Calculated values (PBE, Quantum ESPRESSO 7.5) of the maximum gap near the Fermi level and distance to the site's neighbours are listed for 11 cadmium-doped crystals.

| crystal | crystal structure | defect | max. gap near the Fermi level (eV) | mean distance to neighbours (Å) |
|---|---|---|---|---|
| SrTiO3 | cubic perovskite | Cd-doped, cell of 40 atoms | 1.9 | 2.774 |
| KZrCuS3 | Cmcm | Cd-doped, cell of 36 atoms | 0.8 | 2.478 |
| Na2CaOF2 | P4/mmm | Cd-doped, cell of 24 atoms | 1.8 | 2.377 |
| Sc3GaN4 | Pmm2 | Cd-doped, cell of 32 atoms | 1.3 | 2.333 |
| Y2GaInN4 | P-42m | Cd-doped, cell of 32 atoms | 0.6 | 2.327 |
| Sc3AlN4 | R-3m | Cd-doped, cell of 32 atoms | 0.5 | 2.297 |
| Al2InN3 | P3m1 | Cd-doped, cell of 36 atoms | 1.0 | 2.264 |
| AlGaIn2N4 | I-4 | Cd-doped, cell of 32 atoms | 0.7 | 2.254 |
| NaAlO2 | R-3m | Cd-doped, +1.2% biaxial strain in the (0001) plane, cell of 28 atoms | 3.6 | 2.189 |
| Al3InN4 | P3m1 | Cd-doped, cell of 32 atoms | 1.3 | 2.183 |
| AlF3 | Cmcm | Cd-doped, cell of 24 atoms | 6.3 | 2.159 |

Maximum gap near the Fermi level: maximum 6.3 eV (Cd-doped AlF3), minimum 0.5 eV (Cd-doped Sc3AlN4). In this table, maximum gap near the Fermi level and distance to the site's neighbours show no clear relation.